We calculated the work function, mean nearest-neighbour distance and band gap of 11 films that contain thallium with PBEsol, using GPAW 26.7.0. The values are collected below.

```
crystal	crystal structure	film	work function (eV)	mean nearest-neighbour distance (Å)	band gap (eV)
Sr2Tl3Bi3(111)	–	12 Å, Tl at the surface	3.22	3.364	0.0
NaTl(001)	Fd-3m	9.3 Å	2.89	3.234	0.0
In2TlSn3(010)	–	10 Å, Tl at the surface	3.85	3.153	0.0
TlBiS2(11-20)	R-3m	6.1 Å	4.19	2.827	0.0
Al3GaTl(001)	–	12 Å, Tl at the surface	3.70	2.826	0.0
LiTlGe(10-10)	P6_3mc	3.9 Å	3.91	2.793	0.0
Na2AlTlSi2(100)	–	8 Å, Tl at the surface	3.70	2.725	0.0
Ta2AlGa4Tl(100)	–	8 Å, Tl at the surface	4.42	2.721	0.0
MgAlTlCu(001)	–	7 Å, Tl at the surface	4.20	2.638	0.0
Ga2InTl3C3(10-10)	P-62m	16.0 Å	3.79	2.346	0.0
Cr4AlTl(110)	–	8 Å, Tl at the surface	4.65	2.338	0.0
```

Sorting by work function roughly reverses the order by mean nearest-neighbour distance: a larger work function mostly goes with a smaller mean nearest-neighbour distance. The tendency does not hold for TlBiS2(11-20) and Na2AlTlSi2(100). With a work function of 4.19 eV against 3.70 eV, TlBiS2(11-20) still has a mean nearest-neighbour distance of 2.827 Å, which is larger than the 2.725 Å of Na2AlTlSi2(100). Likewise, In2TlSn3(010) has a larger work function than Al3GaTl(001) (3.85 eV against 3.70 eV) but a mean nearest-neighbour distance that is larger (3.153 Å against 2.826 Å). The mean nearest-neighbour distance is largest for Sr2Tl3Bi3(111) and smallest for Cr4AlTl(110), with values of 3.364 Å and 2.338 Å. The work function hardly separates In2TlSn3(010) (3.85 eV) from Ga2InTl3C3(10-10) (3.79 eV). The mean nearest-neighbour distance does, at 3.153 Å against 2.346 Å.